**Calculated maximum shift of a host atom and maximum gap near the Fermi level for silicon vacancies**

The table below gives the maximum shift of a host atom and maximum gap near the Fermi level of 7 silicon vacancies, calculated with PBE in GPAW.

| crystal | crystal structure | defect | max. shift of a host atom (Å) | max. gap near the Fermi level (eV) |
|---|---|---|---|---|
| PtSiS | P2_13 | Si vacancy, cell of 23 atoms | 0.217 | 0.61 |
| SiC | P6_3mc | Si vacancy (site 2 of 3), cell of 47 atoms | 0.307 | 0.54 |
| YTaSi2O8 | I-4m2 | Si vacancy (site 2 of 2), cell of 35 atoms | 0.162 | 2.84 |
| Si13Ge3 | Cm | Si vacancy (site 11 of 13), cell of 31 atoms | 0.829 | 0.27 |
| Si5Ge | P3m1 | Si vacancy (site 3 of 5), cell of 23 atoms | 0.692 | 0.68 |
| SiO2 | I-42d | Si vacancy, +1% biaxial strain in the (001) plane, cell of 23 atoms | 0.207 | 4.35 |
| Si3Ge3N8 | Pm | Si vacancy (site 1 of 3), cell of 27 atoms | 0.241 | 2.14 |

The largest maximum shift of a host atom in the table belongs to the Si vacancy in Si13Ge3, at 0.829 Å, and the smallest to the Si vacancy in YTaSi2O8, at 0.162 Å. In most cases, a crystal whose maximum gap near the Fermi level is larger has a smaller maximum shift of a host atom. One exception is the Si vacancy in Si5Ge. Its maximum gap near the Fermi level of 0.68 eV is larger than the 0.61 eV of the Si vacancy in PtSiS, but its maximum shift of a host atom, 0.692 Å, is larger than that of the Si vacancy in PtSiS, 0.217 Å. Of the crystals listed, 3 contain germanium. Their mean maximum shift of a host atom is 0.587 Å, compared with 0.223 Å for the others.